## Table of band gap on the k-point mesh and net spin moment per atom: crystals that contain sodium

For this sheet I ran r2SCAN calculations in VASP on 12 crystals that contain sodium. The table gives the resulting band gap on the k-point mesh and net spin moment per atom. All structures were first relaxed with PBE+U, and I used them as they were. A gap below 0.1 eV counts as zero. Unlike the other columns, the mean atomic mass comes from the formula and not from any calculation.

| crystal | structure | gap on the k-point mesh (eV) | mean atomic mass (u) | net moment per atom (μB) |
|---|---|---|---|---|
| Na3Li5MnO6 | Cmc2_1 | 0.85 | 17.0 | 0.200 |
| Na2LiCrF7 | Ima2 | 0.59 | 21.6 | 0.182 |
| NaFeP2O7 | P2_1 | 2.22 | 23.0 | 0.000 |
| Na2VMnF7 | Imma | 0.58 | 25.9 | 0.636 |
| Na7V2Co3O12 | C2 | 0.00 | 26.3 | 0.083 |
| Na2MnCoF7 | Imma | 0.00 | 26.6 | 0.637 |
| Na2ZnFeF7 | Ima2 | 2.20 | 27.3 | 0.000 |
| NaMn4Co3O12 | Im-3 | 0.00 | 30.6 | 1.000 |
| NaCoAs3O9 | Cc | 1.05 | 32.2 | 0.214 |
| Na3LuV2O8 | P2_1/c | 3.74 | 33.8 | 0.000 |
| Na2FeAgO3 | P2_1/c | 1.91 | 36.8 | 0.000 |
| CsNaCrO3 | Cmcm | 0.22 | 42.6 | 0.333 |

- The net spin moment per atom and the band gap on the k-point mesh tend to move in opposite directions: where the net spin moment per atom is larger, the band gap on the k-point mesh is mostly smaller.
- One counterexample is Na2VMnF7 compared with Na7V2Co3O12. Its net spin moment per atom is larger (0.636 μB versus 0.083 μB), while its band gap on the k-point mesh is larger (0.58 eV versus 0.00 eV).
- Split into two groups, the table gives a mean net spin moment per atom of 0.618 μB for the 4 crystals that contain manganese and 0.102 μB for all others.